Calculated formation energy, lattice parameter b, band gap and shear modulus of crystals of space group Pm

For 6 crystals of space group Pm, the formation energy, lattice parameter b, band gap and shear modulus were calculated with LDA using VASP, and the results are given below.

```
crystal,formation energy (eV/atom),b (Å),band gap (eV),shear modulus (GPa)
PdPt3Si4,-0.7147,3.571,0.00,77.54
TaSbO5,-2.3866,3.813,1.47,69.78
Si5GeSn2,0.1289,4.026,0.00,40.53
AlGaIn2SbAs3,-0.2139,4.177,0.00,30.81
Cd4TeSe2S,-0.5101,4.290,0.30,16.31
Ba4I5Cl3,-2.4221,4.955,3.31,12.56
```

The lattice parameter b runs strictly against the shear modulus: one ordering of the crystals is the reverse of the other throughout. The shear modulus ranges from 12.56 GPa for Ba4I5Cl3 to 77.54 GPa for PdPt3Si4.